Table of distance to the site's neighbours and change in volume per atom for point defects in crystals that contain germanium

The table below lists the distance to the site's neighbours and change in volume per atom of 10 point defects in crystals that contain germanium, all calculated with r2SCAN in VASP 6.6.1.

| crystal | crystal structure | defect | mean distance to neighbours (Å) | change in volume (%) |
|---|---|---|---|---|
| Pd2Pt2GeSn | Pmmm | 12.5% In | 2.8039 | 1.9 |
| GeC | P3m1 | 5% Sb | 2.0965 | 1.7 |
| Si5Ge | Cm | 16.7% Sb | 2.5814 | 1.2 |
| Ge3Sn | P-6m2 | 12.5% In | 2.6360 | -0.1 |
| Si4Ge3Sn5 | P3m1 | Sb-doped, cell of 36 atoms | 2.7597 | 1.6 |
| SiGe5Sn4 | R3m | 20% N | 2.3940 | -7.0 |
| SiGeO4 | Cmmm | Bi-doped, cell of 24 atoms | 2.1180 | 8.2 |
| ZnGeN2 | P3m1 | 11.1% Bi | 2.2728 | 4.6 |
| Co2SiGe | P2_1 | 12.5% Sb | 2.6811 | 2.9 |
| Si2Ge | P3m1 | P-doped, cell of 24 atoms | 2.3536 | -0.9 |

The change in volume per atom does not follow the distance to the site's neighbours in any obvious way in this set. The 4 crystals that contain tin have a mean change in volume per atom of -0.9 %, the others one of 2.9 %.